The following table reports the volume per atom and density of 14 elemental crystals. All values were computed at the PBEsol+D3 level with VASP 6.6.1.

```
crystal  structure  volume per atom (Å³)  density (g/cm³)
Mg             hcp                 21.93             1.84
Al             fcc                 15.90             2.82
C         P6_3/mmc                  5.59             3.57
As           Pm-3m                 19.21             6.48
Zr             bcc                 20.88             7.25
Cr            Cmcm                 11.12             7.76
Ni             fcc                 10.08             9.67
Cu             fcc                 10.87             9.71
Ag             bcc                 16.27            11.01
Ag             fcc                 15.99            11.20
Pb             fcc                 29.17            11.79
W              bcc                 15.41            19.81
Au             fcc                 16.50            19.82
Os             hcp                 13.68            23.09
```

Among the crystals considered, Os has the highest density (23.09 g/cm³) and Mg the lowest (1.84 g/cm³). We find no systematic dependence of the volume per atom on the density among these crystals. Density follows directly from two quantities, the mean atomic mass and the volume per atom, as their ratio. When these are expressed in u and Å³, respectively, the factor 1.6605 converts the ratio to g/cm³.